We calculate the ionisation energy, minimum direct gap and electron affinity of 6 films with (001) faces with PBEsol in GPAW 26.7.0, and the following table reports the results. Before these calculations, we relax the crystal structures with PBE.

```
crystal      crystal structure              film  ionisation energy (eV)  minimum direct gap (eV)  electron affinity (eV)
ZnWO4(001)                P2/c            10.0 Å                     7.8                      3.2                    4.75
GeO2(001)                 Pbcn             9.7 Å                     7.5                      2.2                    5.38
TiO2(001)             I4_1/amd            12.1 Å                     6.3                      1.8                    4.87
HfTiO4(001)               P2/c            10.2 Å                     6.1                      2.0                    4.08
SnF2(001)             P4_12_12             6.3 Å                     5.5                      3.0                    2.79
Si(001)                   C2/m  17.4 Å, H-capped                     4.7                      1.0                    3.95
```

The table shows a general tendency for the ionisation energy to rise as the electron affinity rises. Compare GeO2(001) with ZnWO4(001). The electron affinity of GeO2(001) is larger (5.38 eV against 4.75 eV), while its ionisation energy is lower (7.5 eV against 7.8 eV).